Table of bulk modulus, Poisson's ratio, shear modulus and lattice parameter a for crystals of space group P-3m1 that contain nitrogen

This report covers 12 crystals of space group P-3m1 that contain nitrogen. For each of them I calculated the bulk modulus, Poisson's ratio, shear modulus and lattice parameter a with PET-MAD-S 1.6 in UPET, and the table gives the values.

```
crystal  bulk modulus (GPa)  Poisson's ratio  shear modulus (GPa)  a (Å)
CaBe2N2                 158           0.1517                143.5  3.084
TaNbN2                  261           0.2148                183.9  2.968
YAl2N3                  208           0.2319                135.6  3.087
YIn2N3                  167           0.2596                 95.8  3.366
HfTiVN3                 256           0.2672                141.3  3.078
Ti2MoN3                 270           0.2860                135.0  2.978
HfRu2N3                 287           0.2987                133.7  3.229
YGa2N3                  209           0.3028                 95.1  3.178
ZrNbN2                  228           0.3037                103.0  3.210
Be2CdN2                 183           0.3061                 81.7  3.030
Hf2MoN3                 244           0.3252                 96.5  3.246
HfTa2N3                 254           0.3263                 99.7  3.178
```

Of the crystals in the table, TaNbN2 has the highest shear modulus (183.9 GPa) and Be2CdN2 the lowest shear modulus (81.7 GPa). As far as I can see, the shear modulus tends to run against the Poisson's ratio: where the Poisson's ratio is higher, the shear modulus is usually lower. The trend does not hold for HfRu2N3 and YIn2N3. Although the Poisson's ratio of HfRu2N3 is higher (0.2987 compared with 0.2596), its shear modulus of 133.7 GPa is higher than the 95.8 GPa of YIn2N3. The shear modulus shows no steady direction along YAl2N3 135.6 GPa, YGa2N3 95.1 GPa, YIn2N3 95.8 GPa, where one element is replaced by the next one down its group.